A table of point defects in crystals that contain tantalum: density of states near the Fermi level and defect formation energy

Using PBEsol in VASP 6.6.1, we calculated the density of states near the Fermi level and defect formation energy of 11 point defects in crystals that contain tantalum, and the results are collected in the table below.

```json
[
  {"crystal": "Ta3WN4", "crystal structure": "P-6m2", "defect": "Ta-on-W antisite, cell of 32 atoms", "DOS within 0.4 eV of the Fermi level (states/eV per atom)": 0.217, "defect formation energy (eV)": -2.56},
  {"crystal": "HfTaSi2", "crystal structure": "P4/mmm", "defect": "Hf-on-Ta antisite, cell of 32 atoms", "DOS within 0.4 eV of the Fermi level (states/eV per atom)": 0.485, "defect formation energy (eV)": -1.12},
  {"crystal": "TiTaSi4", "crystal structure": "Amm2", "defect": "Si vacancy (site 1 of 4), cell of 29 atoms", "DOS within 0.4 eV of the Fermi level (states/eV per atom)": 0.317, "defect formation energy (eV)": -0.23},
  {"crystal": "Ta2AlC", "crystal structure": "P6_3/mmc", "defect": "H interstitial, cell of 33 atoms", "DOS within 0.4 eV of the Fermi level (states/eV per atom)": 0.315, "defect formation energy (eV)": 0.24},
  {"crystal": "Ta2WMoP4", "crystal structure": "Cm", "defect": "Mo-on-Ta antisite (site 1 of 2), cell of 24 atoms", "DOS within 0.4 eV of the Fermi level (states/eV per atom)": 0.429, "defect formation energy (eV)": 0.56},
  {"crystal": "Ti3TaSi4", "crystal structure": "Pmmm", "defect": "Ta-on-Si antisite (site 1 of 2), cell of 32 atoms", "DOS within 0.4 eV of the Fermi level (states/eV per atom)": 0.635, "defect formation energy (eV)": 1.11},
  {"crystal": "TiTa2Nb2N5", "crystal structure": "I4/mmm", "defect": "N vacancy (next to 1 Nb, 4 Ta and 1 Ti), cell of 49 atoms", "DOS within 0.4 eV of the Fermi level (states/eV per atom)": 0.401, "defect formation energy (eV)": 1.17},
  {"crystal": "TiTaNb2N4", "crystal structure": "P3m1", "defect": "N vacancy (next to 3 Ta and 3 Ti), +1.5% biaxial strain in the (0001) plane, cell of 31 atoms", "DOS within 0.4 eV of the Fermi level (states/eV per atom)": 0.363, "defect formation energy (eV)": 3.17},
  {"crystal": "HfTaN2", "crystal structure": "Amm2", "defect": "N vacancy (site 1 of 2), cell of 35 atoms", "DOS within 0.4 eV of the Fermi level (states/eV per atom)": 0.330, "defect formation energy (eV)": 3.24},
  {"crystal": "TaWN2", "crystal structure": "P-6m2", "defect": "N interstitial, cell of 37 atoms", "DOS within 0.4 eV of the Fermi level (states/eV per atom)": 0.347, "defect formation energy (eV)": 3.46},
  {"crystal": "Ta3Nb2C5", "crystal structure": "C2/m", "defect": "Ta vacancy (site 2 of 2), cell of 29 atoms", "DOS within 0.4 eV of the Fermi level (states/eV per atom)": 0.280, "defect formation energy (eV)": 4.42}
]
```

For defect formation energy, the Ta vacancy in Ta3Nb2C5 sits at the upper end of the table with 4.42 eV and the Ta-on-W antisite in Ta3WN4 at the lower end with −2.56 eV. In this table, the defect formation energy does not rise or fall in any consistent way with the density of states near the Fermi level. A mean defect formation energy of 2.92 eV for the 3 crystals that contain niobium compares with 0.59 eV for all the others. Each defect carries no charge, and its energy assumes that atoms are exchanged with the pure elements.